The table lists the distance to the site's neighbours and change in volume per atom of 10 point defects in crystals that contain indium, calculated with PBE in VASP.

| crystal | crystal structure | defect | mean distance to neighbours (Å) | change in volume (%) |
|---|---|---|---|---|
| LiIn2 | CdI2 type | 11.1% Ga | 3.170 | 0.810 |
| InSb | zinc blende | As-doped, cell of 32 atoms | 2.723 | -1.286 |
| In2CO | R3m | P-doped, cell of 28 atoms | 2.519 | 2.992 |
| Ga5InAs6 | Cm | 10% Fe | 2.405 | -1.036 |
| Sc4Al2InN7 | R3m | 14.3% O | 2.259 | -0.411 |
| AlIn3N4 | R3m | Pb-doped, cell of 32 atoms | 2.229 | 1.325 |
| GaInAs2 | P3m1 | N-doped, cell of 36 atoms | 2.169 | -3.308 |
| Ga2InN3 | R3 | 8.33% O | 2.155 | 1.612 |
| AlGaIn2O6 | P-6m2 | Ti-doped, cell of 30 atoms | 2.084 | -1.547 |
| Al3InO6 | R3 | 16.7% N | 2.037 | 2.355 |

No clear link between change in volume per atom and distance to the site's neighbours appears in these data. The mean distance to the site's neighbours is 2.152 Å among the 4 crystals that contain aluminium and 2.523 Å among the rest. At 3.170 Å, the distance to the site's neighbours of LiIn2 with 11.1% Ga is the largest in the table. At 2.037 Å, that of Al3InO6 with 16.7% N is the smallest.